Below are transverse speed of sound and elastic constant C11 for 16 crystals of space group P3m1. They come from calculations with PBEsol, carried out in the unnamed plane-wave code.

```
crystal      transverse speed of sound (km/s)  C11 (GPa)
MnFeNi                                   3.99      534.7
Hf2CrCN2                                 3.84      509.7
Zr2MoC2N                                 4.73      480.0
TiTaN                                    3.50      453.6
V3WSi2C2                                 4.02      338.6
ScIn5N6                                  2.86      218.6
AlB2SbP2                                 4.38      207.2
TiAl2Rh                                  3.26      181.4
GaAlP2                                   3.83      155.9
Si11Sn                                   4.17      153.2
AlGaIn4P6                                2.85      120.9
AlIn3As3N                                2.26      103.0
GaIn3As4                                 2.23       95.7
Al3GaIn2Sb6                              2.24       84.5
ZnCdHgTe3                                1.56       67.7
Cd2TeSe                                  1.56       65.1
```

- MnFeNi has the highest elastic constant C11 here, at 534.7 GPa, and Cd2TeSe the lowest, at 65.1 GPa.
- On the whole, the elastic constant C11 rises with the transverse speed of sound: where the transverse speed of sound is higher, the elastic constant C11 is mostly higher too.
- For Si11Sn and TiTaN the order is different: Si11Sn has the higher transverse speed of sound (4.17 km/s versus 3.50 km/s), while its elastic constant C11 (153.2 GPa) is lower than that of TiTaN (453.6 GPa).
- Averaged over the 3 crystals that contain carbon, the elastic constant C11 is 442.8 GPa. For the rest it is 187.8 GPa.
- The transverse speed of sound hardly separates MnFeNi (3.99 km/s) from V3WSi2C2 (4.02 km/s), while the elastic constant C11 does: 534.7 GPa compared with 338.6 GPa.